# Crystals of three elements compared by volume per atom, density and effective hole mass

GPAW calculations at the r2SCAN+D3(BJ) level gave the volume per atom, density and effective hole mass of the 6 crystals of three elements listed here.

\begin{tabular}{lrrrr}
\hline
crystal & structure & volume per atom (Å³) & density (g/cm³) & hole mass (mₑ) \\
\hline
AlGa2As3 & I-4m2 & 22.6 & 4.8 & 0.18 \\
In2SeS & R3m & 27.7 & 5.1 & 0.28 \\
Ga4TeSe3 & P2/m & 26.0 & 5.1 & 0.29 \\
BeCd2Se3 & P3m1 & 24.3 & 5.4 & 0.32 \\
BiSeI & Pnma & 33.2 & 6.9 & 0.76 \\
Hg2TeO3 & Pma2 & 19.7 & 8.1 & 0.78 \\
\hline
\end{tabular}

The effective hole mass ranges from 0.18 mₑ for AlGa2As3 to 0.78 mₑ for Hg2TeO3. As a rule, a larger effective hole mass goes with a higher density in this table.